Below, 8 crystals of space group Pnma with their net spin moment per atom, density and mean nearest-neighbour distance, each value calculated at the PBE level in VASP 6.6.1.

```
crystal  net moment per atom (μB)  density (g/cm³)  mean nearest-neighbour distance (Å)
VCoSi                       0.000              6.3                                 2.33
FeAs                        0.000              8.0                                 2.34
CoAs                        0.127              8.2                                 2.31
CoSi                        0.134              6.2                                 2.28
CoRhAs                      0.142             10.0                                 2.36
Co2Si                       0.198              7.6                                 2.30
CeSi                        0.417              6.0                                 2.75
Fe3C                        1.391              7.9                                 1.98
```

I see no consistent connection between mean nearest-neighbour distance and net spin moment per atom in these data. The 5 crystals that contain cobalt have a mean net spin moment per atom of 0.120 μB, the rest a mean of 0.603 μB.

As a rule, PBE volumes are slightly above the measured ones, so the densities are slightly below.